For 15 crystals that contain nickel, the formation energy and mean nearest-neighbour distance were calculated with PBE in SIESTA 5.4.2, and the results are collected below.

| crystal | formation energy (eV/atom) | mean nearest-neighbour distance (Å) |
|---|---|---|
| Ni3S4 (Fd-3m) | -0.47 | 2.209 |
| CoNi2RuGe4 (Pm) | -0.20 | 2.398 |
| Ni4CuAuSn2 (R-3m) | -0.06 | 2.588 |
| CoNiIrMo (Pmmm) | -0.07 | 2.602 |
| Li2Zn4NiPt (R-3m) | -0.43 | 2.509 |
| CoNiSi (Pnma) | -0.50 | 2.322 |
| Ni2CuSn (P4/mmm) | 0.00 | 2.591 |
| NiPtMo2 (P2/m) | 0.02 | 2.679 |
| Co3NiTe4 (P2/m) | 0.09 | 2.642 |
| Ni2Pd4SiGe2 (Pm) | -0.45 | 2.428 |
| InNi2 (P6_3/mmc) | 0.02 | 2.545 |
| Al5Ni2Pt2Ir (Cm) | -0.76 | 2.515 |
| Mn2Ni4PdPt (Pmmm) | -0.18 | 2.611 |
| Ni4Cu5Sn3 (P3m1) | -0.03 | 2.595 |
| Mn6NiIr (P-6m2) | -0.08 | 2.434 |

At 2.679 Å, the mean nearest-neighbour distance of NiPtMo2 is the largest in the table. At the other end stands Ni3S4, whose mean nearest-neighbour distance of 2.209 Å is the smallest. Crystals with a higher formation energy tend to have a larger mean nearest-neighbour distance as well. InNi2 and Mn2Ni4PdPt provide a counterexample. The formation energy of InNi2 is higher (0.02 eV/atom against -0.18 eV/atom), but the mean nearest-neighbour distance of InNi2 is smaller (2.545 Å against 2.611 Å).